The numbers in this table are calculated, not measured: volume per atom and density for 19 crystals of two elements, from EAM runs in LAMMPS. The mean atomic mass doesn't depend on the calculations at all. It follows from the formula.

```
crystal,structure,volume per atom (Å³),mean atomic mass (u),density (g/cm³)
NiCu3,C2/m,11.691,62.3,8.9
TiW4,C2/m,16.248,156.6,16.0
Cu4Ag5,I4/mmm,15.182,88.2,9.6
Ti3Ta,Fm-3m,17.767,81.1,7.6
MgPb2,P-6m2,27.572,146.2,8.8
CuAg,C2/m,14.828,85.7,9.6
W4Mo,I4/m,15.875,166.3,17.4
AlAg5,P2/m,16.920,94.4,9.3
TaCo2,P6_3/mmc,13.015,99.6,12.7
AlMo3,R-3m,16.059,78.7,8.1
TaFe3,Fm-3m,12.082,87.1,12.0
ZrTi,Pmmn,20.385,69.5,5.7
TaMo5,Cmmm,15.941,110.1,11.5
TiMo3,Immm,16.005,83.9,8.7
Al2Cu3,C2/m,12.722,48.9,6.4
Fe3Co5,Amm2,11.216,57.8,8.6
CuAu4,R-3m,16.084,170.3,17.6
WMo,Amm2,15.831,139.9,14.7
Al5Cu,R-3c,15.990,33.1,3.4
```

There is a general tendency for a higher mean atomic mass to come with a higher density. MgPb2 and TaFe3 don't fit this. The mean atomic mass of MgPb2 is higher (146.2 u vs. 87.1 u), but its density of 8.8 g/cm³ is lower than the 12.0 g/cm³ of TaFe3. MgPb2 has the heavier atoms, yet it is less dense than TaFe3. The reason is that they take up more room, 27.572 Å³ per atom against 12.082 Å³, and density is mean atomic mass divided by volume per atom.